This table collects calculated band gaps for 14 crystals of space group P3m1. The calculations used LDA and were carried out in CP2K. Before the present calculations, each structure was relaxed with PBEsol. Unlike the other columns, the mean atomic mass follows from the formula alone.

```
crystal     mean atomic mass (u)  band gap (eV)
YScAlN3                       34           0.19
YScGaN3                       41           0.69
GaInSb2                      107           0.00
Y3AlN4                        44           1.64
Al5InPN5                      29           0.00
YScInN3                       48           1.06
LaYO3                         55           3.85
TiMo3C2N2                     48           0.00
ScAl3Ga2N6                    29           2.72
GeSn2Te2Se                   107           0.21
TiSiC2                        25           0.76
Si2GeC                        35           0.00
Sc4AlGa3N8                    33           2.34
Zn2SeS                        60           1.30
```

Knowing the mean atomic mass of a crystal here says little about its band gap. The band gap increases monotonically along the group series YScAlN3 0.19 eV, YScGaN3 0.69 eV, YScInN3 1.06 eV.